# Point defects in crystals that contain magnesium: maximum shift of a host atom, defect formation energy and gap between filled and empty levels

The table below lists the maximum shift of a host atom, defect formation energy and gap between filled and empty levels of 15 point defects in crystals that contain magnesium, all calculated with PBE in VASP.

| crystal | crystal structure | defect | max. shift of a host atom (Å) | defect formation energy (eV) | gap between filled and empty levels (eV) |
|---|---|---|---|---|---|
| Mg3CdTe4 | P-43m | Te interstitial, cell of 33 atoms | 1.4 | 1.47 | 1.44 |
| MgHgF4 | Cmmm | F vacancy (2-fold site), −0.8% biaxial strain in the (100) plane, cell of 23 atoms | 0.9 | 3.45 | 0.00 |
| Mg2SiGeO6 | R3 | O interstitial, cell of 41 atoms | 0.8 | 2.75 | 3.80 |
| MgGeSeS | R3m | Se vacancy, cell of 27 atoms | 0.5 | 2.14 | 0.87 |
| KMgBi | P4/nmm | O interstitial, cell of 25 atoms | 0.4 | -2.51 | 0.50 |
| MgH2 | Pbcn | Li interstitial, cell of 25 atoms | 0.3 | 1.35 | 0.00 |
| MgZn5O6 | P31m | O vacancy (site 2 of 3), cell of 35 atoms | 0.2 | 3.74 | 1.80 |
| MgGeO3 | R32 | Ge-on-Mg antisite, cell of 40 atoms | 0.2 | 5.20 | 1.06 |
| MgSiN2 | Pna2_1 | N vacancy (site 1 of 2), cell of 31 atoms | 0.2 | 5.26 | 0.46 |
| MgZn2HgS4 | P3m1 | Cu interstitial, cell of 33 atoms | 0.1 | 1.56 | 0.00 |
| MgZnCdTe3 | P3m1 | Zn-on-Mg antisite, cell of 24 atoms | 0.1 | 0.85 | 0.89 |
| Mg3Sb2 | P-3m1 | Mg vacancy (6-fold site), cell of 29 atoms | 0.1 | 1.14 | 0.00 |
| Mg5Zn2O7 | C2/m | Zn-on-Mg antisite (site 3 of 3), cell of 28 atoms | 0.0 | 2.89 | 2.56 |
| Mg2ZnO3 | P-3m1 | Mg-on-Zn antisite, cell of 24 atoms | 0.0 | -2.91 | 3.10 |
| Mg4ZnO5 | R-3m | O vacancy (site 2 of 3), cell of 39 atoms | 0.0 | 6.65 | 0.92 |

For these crystals, the gap between filled and empty levels and the defect formation energy seem to vary independently of each other. Of the crystals in the table, the O vacancy in Mg4ZnO5 has the highest defect formation energy, at 6.65 eV, and the Mg-on-Zn antisite in Mg2ZnO3 has the lowest defect formation energy, at -2.91 eV.

Each defect is neutral, and its energy is computed for atoms exchanged with the pure elements.